The table lists the effective hole mass, minimum direct gap and effective electron mass of 10 single layers, calculated with GLLB-SC in GPAW. Geometries come from an earlier relaxation with r2SCAN+D3(BJ).

```
crystal   hole mass (mₑ)  minimum direct gap (eV)  electron mass (mₑ)
ZrHfTiS6           0.276                      2.1                 0.6
W2Se3S             0.420                      2.2                 0.3
Sb4Se3S3           0.361                      2.2                 0.2
ZrSn2S6            0.455                      2.6                 0.7
Ga4Se3S            3.006                      3.5                 0.3
AlSe               0.806                      4.1                 0.4
PbI2               1.256                      4.6                 0.3
BiBr3              2.854                      5.0                 0.6
MgI2               0.628                      6.7                 0.4
ScHO2              0.820                      7.8                 1.6
```

For ScHO2 the minimum direct gap is 7.8 eV, the largest minimum direct gap listed. For ZrHfTiS6 it is 2.1 eV, the smallest minimum direct gap listed. Where the effective hole mass is larger, the minimum direct gap is usually larger too. Ga4Se3S has a larger effective hole mass than MgI2 (3.006 mₑ against 0.628 mₑ). Its minimum direct gap is nevertheless smaller: 3.5 eV against 6.7 eV.